Band gaps across crystals that contain antimony

For 8 crystals that contain antimony, PBEsol calculations in Quantum ESPRESSO 7.5 yield the band gaps shown in the table. These calculations use structures previously relaxed with PBE. The mean atomic mass column reflects the formula of each crystal, not a computed value.

```
crystal	band gap (eV)	mean atomic mass (u)
ScSb (rock salt)	0.000	83.36
GaIn2SbP2 (P3m1)	0.000	80.51
AlIn5Sb6 (Immm)	0.000	110.97
Y2ScSb3 (Immm)	0.000	98.01
GaAlSb2 (P-4m2)	0.286	85.06
Al2GaSb2As (Pm)	0.310	73.69
Al6GaSbAs6 (Imm2)	0.879	57.35
K2AgSb (Cmcm)	1.122	76.96
```

Crystals with a higher mean atomic mass mostly have a smaller band gap. GaAlSb2 and GaIn2SbP2 go the other way. GaAlSb2 has the higher mean atomic mass, 85.06 u against 80.51 u, and still its band gap is larger, 0.286 eV against 0.000 eV.